### Calculated volume per atom and density of crystals that contain hafnium

The data set covers 9 crystals that contain hafnium. Their volume per atom and density are computed values, from PET-OMAD-S calculations run in UPET 0.3.1. The column giving mean atomic mass is obtained from each formula and is not an outcome of the calculations.

```
crystal             volume per atom (Å³)  mean atomic mass (u)  density (g/cm³)
HfPdWSi (Pmmm)                    15.596                 124.2             13.2
Hf2NbN3 (I4/mmm)                  11.112                  82.0             12.3
ZrHfN (Pmn2_1)                    15.279                  94.6             10.3
Hf2SnO6 (Immm)                    10.719                  63.5              9.8
HfNb7N8 (Pmmm)                    10.602                  58.8              9.2
ZrHfO4 (I4_1/a)                   10.978                  55.6              8.4
BaSrHf2O6 (Fm-3m)                 14.040                  67.8              8.0
Zr3HfAlN3 (P-6m2)                 13.807                  65.1              7.8
Sr3Hf2SnO9 (P-3m1)                13.609                  58.8              7.2
```

Across the set, density ranges from 7.2 g/cm³ for Sr3Hf2SnO9 to 13.2 g/cm³ for HfPdWSi. There is a broad tendency for a higher mean atomic mass to go with a higher density.

The trend does not hold for Zr3HfAlN3 and HfNb7N8. Although Zr3HfAlN3 has the higher mean atomic mass of the two (65.1 u versus 58.8 u), its density of 7.8 g/cm³ is lower than that of HfNb7N8 (9.2 g/cm³). A larger volume per atom explains why Zr3HfAlN3 is less dense than HfNb7N8 despite its heavier atoms. The values are 13.807 Å³ for Zr3HfAlN3 and 10.602 Å³ for HfNb7N8. The 4 crystals that contain oxygen have a mean density of 8.3 g/cm³. For the remaining entries the mean is 10.6 g/cm³.